### Density of states near the Fermi level and substitution energy for a set of lithium-doped crystals

We calculated density of states near the Fermi level and substitution energy for 9 lithium-doped crystals with r2SCAN. The unnamed code was used for all runs. The results are listed below.

\begin{tabular}{lrrrr}
\hline
crystal & crystal structure & defect & DOS within 0.4 eV of the Fermi level (states/eV per atom) & substitution energy (eV) \\
\hline
SrCu2O3 & Cmmm & Li-doped, cell of 36 atoms & 0.29 & -2.1 \\
AuPt & WC type & Li-doped, cell of 36 atoms & 0.50 & -1.9 \\
In2Ag9Sn & P2/m & Li-doped, cell of 24 atoms & 0.28 & -0.7 \\
MgAl2Cu & Cmcm & Li-doped, cell of 48 atoms & 0.25 & -0.1 \\
AlCu & WC type & Li-doped, cell of 36 atoms & 0.23 & 0.0 \\
LaMgGa & P-62m & Li-doped, cell of 27 atoms & 0.42 & 0.2 \\
Pd2Si & P-62m & Li-doped, cell of 27 atoms & 0.18 & 0.4 \\
W & bcc & Li-doped, cell of 32 atoms & 0.40 & 1.6 \\
LaAu & Cmcm & Li-doped, −0.5\% biaxial strain in the (001) plane, cell of 24 atoms & 0.77 & 2.0 \\
\hline
\end{tabular}

No clear link between the density of states near the Fermi level and the substitution energy is seen here. The 3 crystals that contain copper have a mean density of states near the Fermi level of 0.26 states/eV per atom. The others have a mean of 0.42 states/eV per atom. The highest density of states near the Fermi level is found for Li-doped LaAu, with 0.77 states/eV per atom. The lowest is found for Li-doped Pd2Si, with 0.18 states/eV per atom. Defect energies are given for neutral defects. Atoms are exchanged with the pure elements.